A survey of elastic constant C44 and maximum zone-centre phonon frequency without LO shift in crystals that contain iodine

Here we compare 9 crystals that contain iodine in terms of their elastic constant C44 and maximum zone-centre phonon frequency without LO shift. The values were computed with PET-MAD-S 1.6, using UPET 0.3.1.

```
crystal,structure,C44 (GPa),"max. phonon at Γ, no LO shift (cm⁻¹)"
ScCu2IN2,P-6m2,27,402.10
Pb2IN,R-3m,29,326.74
Pd8PI,P-4,34,321.37
Cd2PI,P3m1,4,305.51
K2MgI4,I4/mmm,5,184.65
Cd2AsI,R-3m,12,137.64
Pb2SbI,P4/mmm,0,101.33
Tl2IBr,P4/mmm,11,89.70
RbPbI3,cubic perovskite,3,85.41
```

The elastic constant C44 is highest for Pd8PI (34 GPa) and lowest for Pb2SbI (0 GPa). On the whole, the maximum zone-centre phonon frequency without LO shift is higher in crystals whose elastic constant C44 is higher, although not in every case. Compare Pd8PI with ScCu2IN2. Although Pd8PI has the higher elastic constant C44 (34 GPa versus 27 GPa), its maximum zone-centre phonon frequency without LO shift of 321.37 cm⁻¹ is lower than that of ScCu2IN2, which is 402.10 cm⁻¹.